For 9 crystals of space group P31m that contain nitrogen, mean nearest-neighbour distance and band gap were calculated with VASP at the PBEsol level, and the results are collected below. The mean atomic mass is not a calculated result but follows from the formula.

| crystal | mean atomic mass (u) | mean nearest-neighbour distance (Å) | band gap (eV) |
|---|---|---|---|
| Al9GaIn2N12 | 30 | 1.91 | 2.030 |
| ScIn5N6 | 59 | 2.13 | 0.668 |
| Al3Ga3As5N | 57 | 2.22 | 0.589 |
| YIn5N6 | 62 | 2.16 | 0.512 |
| Al2Ga3InP3N3 | 43 | 2.07 | 0.000 |
| Ga3InSb2N6 | 54 | 2.01 | 0.000 |
| Zr2Hf3TiC3N3 | 70 | 2.23 | 0.000 |
| Al2Ga3InAs3N3 | 54 | 2.10 | 0.000 |
| Al2Ga3InSb3N3 | 65 | 2.17 | 0.000 |

Where the mean nearest-neighbour distance is larger, the mean atomic mass is usually higher too. The trend does not hold for Al3Ga3As5N and YIn5N6. Although Al3Ga3As5N has the larger mean nearest-neighbour distance (2.22 Å against 2.16 Å), its mean atomic mass is lower: 57 u against 62 u.